**Computed distance to the site's neighbours and change in volume per atom of point defects in crystals that contain silicon**

Let's start with the table. It holds the distance to the site's neighbours and change in volume per atom of 11 point defects in crystals that contain silicon, all computed with LDA in CP2K.

\begin{tabular}{lrrrr}
\hline
crystal & crystal structure & defect & mean distance to neighbours (Å) & change in volume (\%) \\
\hline
Si6SnC & P-42m & B-doped, cell of 32 atoms & 1.7212 & -2.762 \\
Si3Ge2 & R3m & 5.56\% B & 2.0590 & -3.020 \\
Si7GeSn2 & Cm & 14.3\% B & 2.1423 & -8.279 \\
Si3Sn5 & Cm & 5\% C & 2.2660 & -4.490 \\
SiSe2 & Ibam & Fe-doped, cell of 36 atoms & 2.3114 & -1.548 \\
Si5Ge7 & P3m1 & 5\% P & 2.3953 & -0.054 \\
Si3Ge5Sn2 & R3m & Ga-doped, cell of 30 atoms & 2.4361 & 0.188 \\
SiTe2 & CdI2 type & Ni-doped, cell of 27 atoms & 2.5854 & -1.901 \\
Si7Sn & Amm2 & Bi-doped, cell of 32 atoms & 2.5992 & 0.325 \\
Si5Sn & P3m1 & Mg-doped, cell of 24 atoms & 2.6061 & 2.140 \\
Ti3VSi2Ge2 & Pmmm & 25\% Al, −1.6\% biaxial strain in the (001) plane & 2.7557 & 0.917 \\
\hline
\end{tabular}

The change in volume per atom is largest for Mg-doped Si5Sn (2.140 %) and smallest for Si7GeSn2 with 14.3% B (−8.279 %). Roughly speaking, the crystals that have the larger distance to the site's neighbours are also the ones with the larger change in volume per atom, though there are exceptions. Si7GeSn2 with 14.3% B and B-doped Si6SnC go against the trend. Si7GeSn2 with 14.3% B has the larger distance to the site's neighbours of the two (2.1423 Å versus 1.7212 Å), but its change in volume per atom of −8.279 % is smaller than the −2.762 % we get for B-doped Si6SnC.